Comparing distance to the site's neighbours and change in volume per atom in point defects in crystals that contain arsenic

Each row is one of 11 point defects in crystals that contain arsenic, with its distance to the site's neighbours and change in volume per atom as calculated with r2SCAN in the unnamed code.

| crystal | crystal structure | defect | mean distance to neighbours (Å) | change in volume (%) |
|---|---|---|---|---|
| Ga2AsP | P-4m2 | Ge-doped, cell of 32 atoms | 2.403 | 0.07 |
| BaCu4As2 | R-3m | Si-doped, cell of 28 atoms | 2.477 | −0.23 |
| AlGa2InAs4 | P-4m2 | Ge-doped, cell of 32 atoms | 2.515 | −0.31 |
| AlGa2SbAs2 | P3m1 | 5.56% Zn | 2.519 | −0.31 |
| Al2Ga4AsP5 | Pmm2 | 6.25% Cd | 2.521 | 0.88 |
| GaIn2SbAs2 | P3m1 | Si-doped, cell of 36 atoms | 2.524 | 0.25 |
| Al8SbAs7 | C2 | 14.3% Sn | 2.643 | 3.54 |
| Zn2Sn2SbAs3 | C2 | Cd-doped, cell of 32 atoms | 2.660 | 1.43 |
| CdSnAs2 | I-42d | 12.5% In | 2.681 | 1.10 |
| In3CuAs2Te2 | P-4m2 | Mn-doped, cell of 32 atoms | 2.721 | 2.14 |
| AlIn5As6 | Cm | 16.7% Sn | 2.751 | 4.40 |

There's a trend here: go to a larger change in volume per atom and the distance to the site's neighbours tends to be larger too. Not every pair fits. With 0.07 %, Ge-doped Ga2AsP has a larger change in volume per atom than AlGa2SbAs2 with 5.56% Zn (−0.31 %), and still its distance to the site's neighbours of 2.403 Å is smaller than that of AlGa2SbAs2 with 5.56% Zn, 2.519 Å. The 5 crystals that contain gallium have a mean change in volume per atom of 0.12 %, and the rest a mean of 2.06 %.